Band gap, density and volume per atom for a set of crystals that contain fluorine

Table entries give the band gap, density and volume per atom for 16 crystals that contain fluorine. These values come from PBE calculations carried out in Quantum ESPRESSO. The volumes obtained with PBE usually exceed measured ones slightly. The densities it gives are therefore slightly low. Not all of these crystals are necessarily possible to make. Calculations of this kind cannot show this, and some crystals exist only on paper.

| crystal | structure | band gap (eV) | density (g/cm³) | volume per atom (Å³) |
|---|---|---|---|---|
| Li2HfF6 | P-31m | 7.655 | 4.9 | 11.5 |
| Li4Cl3F | Pm-3m | 5.945 | 2.1 | 15.3 |
| KGaF4 | I-4m2 | 5.199 | 3.0 | 17.3 |
| MgZnF4 | P-42_1m | 4.696 | 3.9 | 11.8 |
| BaGaAgF6 | P312 | 2.728 | 4.5 | 17.7 |
| LaTaN2F2 | Cmc2_1 | 2.299 | 7.1 | 15.0 |
| SrZnPF | P4/nmm | 0.877 | 4.5 | 18.6 |
| Na2YAuF6 | Fm-3m | 0.788 | 3.8 | 19.6 |
| BaAgF3 | cubic perovskite | 0.280 | 5.2 | 19.2 |
| Hf2Pb2N3F3 | Pmmm | 0.000 | 9.6 | 15.1 |
| SrZnSbF | P4/nmm | 0.000 | 5.5 | 22.3 |
| Zn4S5F3 | Imm2 | 0.000 | 3.4 | 19.4 |
| Cs2AuPdF6 | Fm-3m | 0.000 | 6.2 | 18.3 |
| Sb2AsPF | C2/m | 0.000 | 5.1 | 24.2 |
| Rb2TiAgF6 | Fm-3m | 0.000 | 4.2 | 17.6 |
| Sr2Ti2Sb2OF2 | I4/mmm | 0.000 | 5.2 | 20.0 |

Crystals with a larger band gap tend to have a smaller volume per atom. SrZnPF and Hf2Pb2N3F3 run against this tendency. SrZnPF has the larger band gap (0.877 eV against 0.000 eV), yet its volume per atom is larger (18.6 Å³ against 15.1 Å³). Averaged over the 3 crystals that contain antimony, the band gap is 0.000 eV. The remaining crystals average 2.344 eV.